Listed below are the lattice parameter a and minimum direct gap of 10 crystals of space group R-3. The numbers come from calculations with optPBE-vdW as the method and VASP 6.6.1 as the code. The column of mean atomic mass comes from the formula, not from the calculations.

\begin{tabular}{lrrr}
\hline
crystal & a (Å) & minimum direct gap (eV) & mean atomic mass (u) \\
\hline
SiSbTe3 & 7.32 & 0.52 & 106.5 \\
SnI3 & 7.55 & 1.47 & 124.9 \\
Ba2ScBiO6 & 6.00 & 1.57 & 62.5 \\
CdGeO3 & 5.20 & 1.57 & 46.6 \\
GeI3 & 7.37 & 1.64 & 113.3 \\
Sr2ScBiO6 & 5.91 & 1.87 & 52.5 \\
Ca2ScBiO6 & 5.77 & 2.21 & 43.0 \\
ZnGeO3 & 5.06 & 2.28 & 37.2 \\
SiI3 & 7.31 & 2.64 & 102.2 \\
MgGeO3 & 5.01 & 3.82 & 29.0 \\
\hline
\end{tabular}

As a rule, where the minimum direct gap is larger, the mean atomic mass is lower. SiI3 and CdGeO3 go against this tendency: SiI3 has the larger minimum direct gap (2.64 eV against 1.57 eV), yet its mean atomic mass is higher, 102.2 u against 46.6 u. The series SiI3 2.64 eV, GeI3 1.64 eV, SnI3 1.47 eV replaces one element by the next one down its group at each step, and the minimum direct gap decreases every time.